**Maximum shift of a host atom, defect formation energy, outward shift of the neighbours and density of states near the Fermi level across point defects in crystals that contain titanium**

The table below lists the maximum shift of a host atom, defect formation energy, outward shift of the neighbours and density of states near the Fermi level of 17 point defects in crystals that contain titanium, all calculated with PBEsol in VASP.

```
crystal	crystal structure	defect	max. shift of a host atom (Å)	defect formation energy (eV)	mean outward shift of neighbours (Å)	DOS within 0.4 eV of the Fermi level (states/eV per atom)
Ti2TaNbRu4	R-3m	Ru-on-Ta antisite, cell of 32 atoms	0.20	1.1	0.114	0.80
Ti2Al12WMo	I4/mmm	Al-on-Ti antisite, cell of 32 atoms	0.04	3.1	0.028	0.42
Ti2Al9W	P4/mmm	W-on-Al antisite (site 3 of 4), cell of 24 atoms	0.07	0.3	-0.039	0.59
TiTa3C4	Cmmm	Ta vacancy (site 1 of 2), cell of 31 atoms	0.13	5.3	0.045	0.25
Ti4AlCdC2	P-6m2	Cd vacancy, cell of 31 atoms	0.03	1.8	0.004	0.56
HfTiSi4	Amm2	Hf vacancy, cell of 29 atoms	0.24	3.2	-0.129	0.26
Hf2Ti3CN4	R3m	Ti-on-Hf antisite (next to 3 C and 3 N), cell of 40 atoms	0.05	0.1	-0.044	0.35
TiAlCo2	P4/mmm	Al-on-Ti antisite, cell of 32 atoms	0.04	-0.5	-0.004	0.67
Ti5CN4	C2/m	C-on-N antisite (site 2 of 2), cell of 30 atoms	0.02	1.9	-0.010	0.34
Ti4CN3	Cmmm	N vacancy (site 1 of 2), cell of 31 atoms	0.12	2.9	0.098	0.35
Ti3TaAl8	Imm2	Ti vacancy (site 2 of 3), cell of 23 atoms	0.08	2.2	-0.026	0.45
Hf2TiC2N	I4mm	N vacancy, cell of 29 atoms	0.10	3.6	0.075	0.23
Zr3Hf2TiN6	P3m1	Ti vacancy, cell of 47 atoms	0.10	3.5	0.097	0.29
TiAl2Mo3C2	P3m1	Al-on-Mo antisite (site 2 of 3), cell of 32 atoms	0.06	1.0	-0.028	0.47
HfTiN2	P4/mmm	N vacancy (next to 2 Hf and 4 Ti), cell of 31 atoms	0.12	3.0	0.100	0.40
TiNbAl6	Cmmm	Ti vacancy, cell of 31 atoms	0.12	2.5	-0.007	0.32
Ti3Ir3Si2Ge	P-6	Si vacancy (next to 6 Ir and 3 Ti), cell of 26 atoms	0.27	2.3	-0.170	0.58
```

If you sort by density of states near the Fermi level, the Ru-on-Ta antisite in Ti2TaNbRu4 comes out on top with 0.80 states/eV per atom and the N vacancy in Hf2TiC2N at the bottom with 0.23 states/eV per atom. There is a general tendency for the defect formation energy to be lower when the density of states near the Fermi level is higher, but it is a tendency, not a strict rule. The Si vacancy in Ti3Ir3Si2Ge and the Ti-on-Hf antisite in Hf2Ti3CN4 go against the trend. The density of states near the Fermi level is higher for the Si vacancy in Ti3Ir3Si2Ge (0.58 states/eV per atom versus 0.35 states/eV per atom), but the defect formation energy of the Si vacancy in Ti3Ir3Si2Ge (2.3 eV) is higher than that of the Ti-on-Hf antisite in Hf2Ti3CN4 (0.1 eV). If you take the 5 entries that contain hafnium, their density of states near the Fermi level averages 0.31 states/eV per atom. For the others the average is 0.48 states/eV per atom.